Below are calculated values of band gap, mean nearest-neighbour distance, maximum zone-centre phonon frequency without LO shift and minimum optical phonon frequency for 7 crystals of space group C2 that contain selenium. The calculations used PBE in VASP.

| crystal | band gap (eV) | mean nearest-neighbour distance (Å) | max. phonon at Γ, no LO shift (cm⁻¹) | min. optical phonon at Γ (cm⁻¹) |
|---|---|---|---|---|
| Mg2Se3C2O3 | 2.13 | 1.61 | 1655 | 35.1 |
| Ge2Se3S | 1.74 | 2.33 | 347 | 48.0 |
| In4SeS5 | 0.00 | 2.60 | 310 | 53.8 |
| In2SeS2 | 0.00 | 2.62 | 304 | 50.1 |
| HfSnTe2Se2 | 0.44 | 2.62 | 226 | 20.9 |
| ZnHg2Se3 | 0.99 | 2.52 | 224 | 29.9 |
| BaNaAgSnSe4 | 0.68 | 2.74 | 221 | 30.0 |

Sorting by band gap roughly sorts by mean nearest-neighbour distance in the opposite direction. The match is not exact. BaNaAgSnSe4 and In4SeS5 do not fit the tendency. The band gap is 0.68 eV for BaNaAgSnSe4 and 0.00 eV for In4SeS5. The mean nearest-neighbour distance is 2.74 Å for BaNaAgSnSe4 and 2.60 Å for In4SeS5, so the mean nearest-neighbour distance of BaNaAgSnSe4 is larger. PBE tends to give band gaps below the measured values.